Here are 6 crystals of space group Im-3m that contain ruthenium with their formation energy and lattice parameter a. None of these numbers were measured. They come from MACE-MPA-0 calculations run in MACE 0.3.16.

```
crystal	formation energy (eV/atom)	a (Å)
TiAl3Ru4	-0.7077	6.06
NiRu7	0.5476	6.07
CoRu7	0.5712	6.07
V7Ru	-0.1734	6.00
Ti3AlRu4	-0.7801	6.11
Mn3FeRu12	0.1056	7.55
```

Mn3FeRu12 has the largest lattice parameter a in the table, at 7.55 Å. V7Ru has the smallest, at 6.00 Å. The formation energy and the lattice parameter a show no clear link in this table.